For 15 crystals of three elements, effective hole mass and density were computed using PBE+D3(BJ) in GPAW 26.7.0, and the results are collected below.

| crystal | structure | hole mass (mₑ) | density (g/cm³) |
|---|---|---|---|
| HfSeS | P2_1/m | 0.524 | 6.96 |
| Mo2Se3S | P2_1/m | 0.929 | 6.67 |
| WMo3S8 | P-6m2 | 0.719 | 5.83 |
| Mo3SeS5 | Cm | 0.722 | 5.53 |
| BaSrO2 | P4/mmm | 0.898 | 5.48 |
| Ga3InSe4 | Cm | 0.173 | 5.17 |
| Sn4Se3S5 | Cm | 0.583 | 5.11 |
| ZrTiI8 | P2 | 0.562 | 5.03 |
| Na2Cd3Te4 | P-43m | 0.271 | 4.96 |
| ZrBrN | Pmmn | 0.704 | 4.82 |
| ZnSnS3 | R-3 | 0.956 | 4.45 |
| Ti2CO2 | I-4m2 | 2.906 | 3.71 |
| SiGeP2 | Cm | 0.312 | 3.47 |
| Al3As2P | I-4m2 | 0.277 | 3.30 |
| Al3As2P | P3m1 | 0.278 | 3.30 |

Plotted against each other, density and effective hole mass show no clear pattern for these crystals. Averaged over the 3 crystals that contain phosphorus, the density is 3.36 g/cm³, against 5.31 g/cm³ for the rest.